This table covers 15 crystals that contain manganese. For each, it gives the net spin moment per atom, elastic constant C13 and elastic constant C11. We calculated them with PBE in VASP.

| crystal | net moment per atom (μB) | C13 (GPa) | C11 (GPa) |
|---|---|---|---|
| MnSe (wurtzite) | 2.500 | 39.3 | 69.1 |
| Mn6Ga2CN (P4/mmm) | 0.713 | 107.6 | 445.0 |
| TiVMnCo (P4mm) | 0.221 | 130.9 | 344.3 |
| MnO (R-3m) | 0.000 | 102.6 | 241.8 |
| Sr2MnSnO6 (P-3m1) | 0.300 | 16.6 | 115.6 |
| MnAl (P4/mmm) | 1.174 | 102.0 | 286.1 |
| MnAlCoCu (P4mm) | 1.135 | 122.0 | 188.3 |
| MnCdTe2 (R3m) | 1.250 | 25.1 | 57.9 |
| MgMnO2 (P3m1) | 1.250 | 91.6 | 162.3 |
| MnCdSe2 (R3m) | 1.250 | 33.1 | 71.5 |
| MnO (wurtzite) | 2.500 | 97.8 | 152.5 |
| LiMnAsO4 (I-4) | 0.714 | 45.4 | 65.4 |
| MnZnSO (P3m1) | 1.250 | 55.9 | 131.5 |
| MnB2 (P6/mmm) | 0.602 | 119.0 | 616.1 |
| MnS (R-3m) | 0.000 | 52.3 | 136.9 |

MnB2 has the highest elastic constant C11 in the table, 616.1 GPa. MnCdTe2 has the lowest, 57.9 GPa. There is a trend between the elastic constant C13 and the elastic constant C11. Crystals with a higher elastic constant C13 mostly show a higher elastic constant C11. LiMnAsO4 and Sr2MnSnO6 break the pattern. The elastic constant C13 is 45.4 GPa for LiMnAsO4 and 16.6 GPa for Sr2MnSnO6. The elastic constant C11 is 65.4 GPa for LiMnAsO4 and 115.6 GPa for Sr2MnSnO6, so that of LiMnAsO4 is lower. TiVMnCo and MnB2 also break the trend. TiVMnCo has the higher elastic constant C13, 130.9 GPa compared with 119.0 GPa. But its elastic constant C11, 344.3 GPa, is lower than the 616.1 GPa of MnB2.